## Transverse speed of sound, elastic constant C12 and elastic constant C44 calculated for crystals that contain potassium

For 12 crystals that contain potassium, the transverse speed of sound, elastic constant C12 and elastic constant C44 were computed at the PET-MAD-S 1.6 level with UPET. The results are collected in the table. Calculations of this kind do not show whether all of these crystals can be made. Some of them exist only on paper.

```
crystal                    transverse speed of sound (km/s)  C12 (GPa)  C44 (GPa)
KTaO3 (cubic perovskite)                               4.11       75.4      95.93
K2TaBiO6 (P4/mmm)                                      3.97       46.4      83.96
KTaS3 (cubic perovskite)                               3.16       44.1      35.17
KTaSe3 (cubic perovskite)                              2.50       34.7      26.58
KGaF4 (I-4m2)                                          2.16       20.0      15.98
KLaTe2 (R-3m)                                          1.85       13.4      17.21
K2ZnSiSe4 (I-4)                                        1.80       22.6      15.32
KNaI2 (R-3m)                                           1.59        8.5      11.67
K6ZnTe4 (P6_3mc)                                       1.58       11.9       9.98
CsKICl (R3m)                                           1.45        7.5      11.28
K4CdSb2 (R-3m)                                         1.39        7.5       2.14
KAsTe2 (P4/mbm)                                        1.37       12.6       6.89
```

Where the transverse speed of sound is higher, the elastic constant C44 is, as a rule, higher too. This tendency is not followed by KGaF4 and KLaTe2. Although KGaF4 has the higher transverse speed of sound (2.16 km/s against 1.85 km/s), its elastic constant C44 is lower (15.98 GPa against 17.21 GPa). Along KTaO3 95.93 GPa, KTaS3 35.17 GPa, KTaSe3 26.58 GPa, where only one element changes down a group of the periodic table, the elastic constant C44 decreases steadily. Among the crystals listed, KTaO3 has the highest elastic constant C44, at 95.93 GPa, and K4CdSb2 the lowest, at 2.14 GPa. For the 4 crystals that contain tantalum, the elastic constant C44 averages 60.41 GPa, whereas the remaining crystals average 11.31 GPa.